We used VASP 6.6.1 with HSE06 to calculate the surface energy, mean nearest-neighbour distance and electron affinity of 6 films that contain boron. The table shows what came out.

| crystal | crystal structure | film | surface energy (J/m²) | mean nearest-neighbour distance (Å) | electron affinity (eV) |
|---|---|---|---|---|---|
| Al2BAs3(010) | Imm2 | 22.8 Å | 1.04 | 2.22 | 3.75 |
| AlBPN(11-20) | P3m1 | 4.7 Å | 1.49 | 1.68 | 3.62 |
| Mg3BN3(110) | P4/mmm | 4.4 Å | 0.77 | 1.74 | 2.77 |
| GaBN2(11-20) | P3m1 | 5.7 Å | 0.11 | 1.55 | 2.69 |
| AlBN2(11-20) | R3m | 5.7 Å | 0.80 | 1.54 | 2.13 |
| ScBN2(11-20) | P3m1 | 4.6 Å | -0.39 | 1.62 | 1.51 |

Most of the time, the crystals whose electron affinity is larger are also the ones whose surface energy is higher. Al2BAs3(010) and AlBPN(11-20) depart from this pattern. The electron affinity is larger for Al2BAs3(010) (3.75 eV) than for AlBPN(11-20) (3.62 eV), yet the surface energy of Al2BAs3(010), at 1.04 J/m², is lower than the 1.49 J/m² found for AlBPN(11-20). The 3 crystals that contain aluminium have a mean surface energy of 1.11 J/m², compared with 0.16 J/m² for the others.